Band gaps for a set of crystals that contain oxygen

This table holds calculated band gaps for 12 crystals that contain oxygen. The calculations were done in VASP 6.6.1 at the r2SCAN level. Structural relaxation was done beforehand, with PBE. The mean atomic mass in the table is not a result of the calculations. It follows directly from the formula.

| crystal | structure | mean atomic mass (u) | band gap (eV) |
|---|---|---|---|
| SiCO4 | P-6m2 | 17.35 | 6.1 |
| Ba2SrTi3O9 | Pmm2 | 43.32 | 2.2 |
| SrRuO3 | I4/mcm | 47.34 | 0.0 |
| CdCu2O3 | P3m1 | 47.92 | 0.0 |
| NaZr2BiO6 | Amm2 | 51.04 | 3.8 |
| LaSc2BiO6 | I-42m | 53.38 | 2.5 |
| TaSbO5 | Cmmm | 54.67 | 0.6 |
| TiZnBi2O6 | P4mm | 62.72 | 1.9 |
| Ta2O5 | Pmm2 | 63.13 | 2.4 |
| LuTaO4 | I-4m2 | 69.99 | 3.1 |
| HfO2 | rutile | 70.16 | 4.4 |
| CoPtSeO | R3m | 87.25 | 0.0 |

Sorting the crystals by mean atomic mass does not bring the band gap into any recognisable order.